Calculated values: minimum optical phonon frequency and Young's modulus of crystals of three elements

The table lists the minimum optical phonon frequency and Young's modulus of 9 crystals of three elements, calculated with MACE-MPA-0 in MACE.

```
crystal   structure  min. optical phonon at Γ (cm⁻¹)  Young's modulus (GPa)
Si3SnO8          P1                             62.5                   40.4
ZrV3N4         Cmmm                           -146.9                  241.2
Co5IrW2        Amm2                            104.2                  380.6
Fe2NiPt        P4mm                             42.3                  234.9
Co2PtSi6       Immm                             83.7                  117.6
Au2PtIr       P-6m2                             18.6                  117.0
Al2Cd3O6        R3m                             22.1                   56.0
CaIn2C2        P2/m                           -135.8                   70.5
TiPdSi2      Pmc2_1                             47.8                   67.9
```

The Young's modulus is highest for Co5IrW2, with 380.6 GPa, and lowest for Si3SnO8, with 40.4 GPa. Knowing the minimum optical phonon frequency of one of these crystals gives little indication of its Young's modulus. Averaged over the 3 crystals that contain silicon, the Young's modulus is 75.3 GPa, compared with 183.4 GPa for the remaining entries.

In the table, negative phonon frequencies denote imaginary frequencies, which indicate that the structure is not stable in this form.